**Densities of states near the Fermi level computed for crystals of three elements**

For 9 crystals of three elements, the densities of states near the Fermi level were calculated at the HSE12 level using the unnamed plane-wave code. The results are collected in the following table. Before the calculations, each structure was relaxed using r2SCAN. The mean atomic mass column is derived from the formula of each crystal, not calculated.

| crystal | mean atomic mass (u) | DOS within 0.2 eV of the Fermi level (states/eV per atom) |
|---|---|---|
| Mo2SiGe (Cmmm) | 73.2 | 0.603 |
| W2SiGe (Cmmm) | 117.1 | 0.503 |
| Sc2TeSe (R-3m) | 74.1 | 0.380 |
| Ti5Ru4W (P4/mmm) | 82.7 | 0.273 |
| AuPdSn2 (P-3m1) | 135.2 | 0.266 |
| Al3Co2Ag (P4/mmm) | 51.1 | 0.259 |
| Ti2MoGe2 (P4/mbm) | 67.4 | 0.234 |
| Al3Ni2Ag (P4/mmm) | 51.0 | 0.216 |
| Ti5Al2C3 (R-3m) | 32.9 | 0.209 |

Reading down the density of states near the Fermi level column, the highest value is that of Mo2SiGe, 0.603 states/eV per atom, and the lowest value is that of Ti5Al2C3, 0.209 states/eV per atom. In general, the higher the mean atomic mass, the higher the density of states near the Fermi level, although the trend is not strict. The trend does not hold for every pair. AuPdSn2 has the higher mean atomic mass (135.2 u against 73.2 u), yet its density of states near the Fermi level is lower than that of Mo2SiGe (0.266 states/eV per atom against 0.603 states/eV per atom). The 3 crystals that contain germanium have a mean density of states near the Fermi level of 0.447 states/eV per atom. The others have a mean of 0.267 states/eV per atom.